Maximum atomic spin moment, density and volume per atom of crystals of space group P4/mmm that contain copper

The table lists maximum atomic spin moment, density and volume per atom for 15 crystals of space group P4/mmm that contain copper, calculated at the PBEsol level with VASP 6.6.1.

| crystal | max. spin moment of an atom (μB) | density (g/cm³) | volume per atom (Å³) |
|---|---|---|---|
| K2CuCl4 | 0.5 | 2.35 | 28.59 |
| Sc2V2CoCu | 0.6 | 5.85 | 14.87 |
| MnAl2Cu | 2.1 | 5.62 | 12.74 |
| Mn2ZnCu | 3.2 | 7.89 | 12.56 |
| CoCu9Pt2 | 1.4 | 11.81 | 11.96 |
| Ca2FeCuO4 | 2.6 | 4.74 | 11.53 |
| CoCu3 | 1.4 | 9.26 | 11.18 |
| Co4NiCu5 | 1.5 | 9.35 | 10.88 |
| FeCo2Cu | 2.6 | 9.11 | 10.82 |
| AlNi6Cu | 0.4 | 8.55 | 10.75 |
| Co7Cu | 1.6 | 9.42 | 10.49 |
| Ca2NiCuO6 | 0.3 | 4.76 | 10.41 |
| Ni2Cu2N | 0.2 | 8.27 | 10.38 |
| HfVCu2O4 | 2.1 | 8.72 | 10.01 |
| Mg14FeCuO16 | 3.7 | 3.96 | 9.37 |

Extremes of maximum atomic spin moment: Mg14FeCuO16 at 3.7 μB and Ni2Cu2N at 0.2 μB. Across the table, the maximum atomic spin moment gives little indication of the density. Averaged over the 3 crystals that contain iron, the maximum atomic spin moment is 3.0 μB. The remaining crystals average 1.3 μB.